## Point defects in crystals that contain chlorine: maximum atomic spin moment and maximum gap near the Fermi level

The table below lists the maximum atomic spin moment and maximum gap near the Fermi level of 7 point defects in crystals that contain chlorine, as calculated with HSE06 in the unnamed plane-wave code. The crystal structures had been relaxed with PBEsol before these calculations.

| crystal | crystal structure | defect | max. spin moment of an atom (μB) | max. gap near the Fermi level (eV) |
|---|---|---|---|---|
| Cd2H2BrClO2 | P3m1 | 11.1% S | 0.5 | 2.135 |
| Cs3Rb3IBr2Cl3 | Cmm2 | Te-doped, cell of 36 atoms | 0.7 | 2.949 |
| Na6MnCl8 | Fm-3m | Cl vacancy (5-fold site), cell of 29 atoms | 4.5 | 2.961 |
| CdHClO | P6_3mc | Cd vacancy, cell of 31 atoms | 0.2 | 3.416 |
| Na3Ag2Cl5 | Immm | Ag vacancy, cell of 29 atoms | 0.2 | 3.610 |
| Na6BrCl5 | C2/m | Na vacancy (next to 1 Br and 5 Cl), cell of 35 atoms | 0.3 | 5.989 |
| Cs5RbCl6 | P-3m1 | Cs vacancy (site 1 of 3), cell of 35 atoms | 0.1 | 6.199 |

Of the crystals listed, the Cs vacancy in Cs5RbCl6 has the largest maximum gap near the Fermi level, at 6.199 eV, and Cd2H2BrClO2 with 11.1% S the smallest, at 2.135 eV. For most entries, a larger maximum gap near the Fermi level is accompanied by a smaller maximum atomic spin moment. The Cl vacancy in Na6MnCl8 and Cd2H2BrClO2 with 11.1% S run against this tendency. Although the Cl vacancy in Na6MnCl8 has the larger maximum gap near the Fermi level (2.961 eV, compared with 2.135 eV for Cd2H2BrClO2 with 11.1% S), its maximum atomic spin moment of 4.5 μB is larger than the 0.5 μB of Cd2H2BrClO2 with 11.1% S. Te-doped Cs3Rb3IBr2Cl3 and the Cl vacancy in Na6MnCl8 have nearly the same maximum gap near the Fermi level (2.949 eV and 2.961 eV), but clearly different values of the maximum atomic spin moment (0.7 μB and 4.5 μB).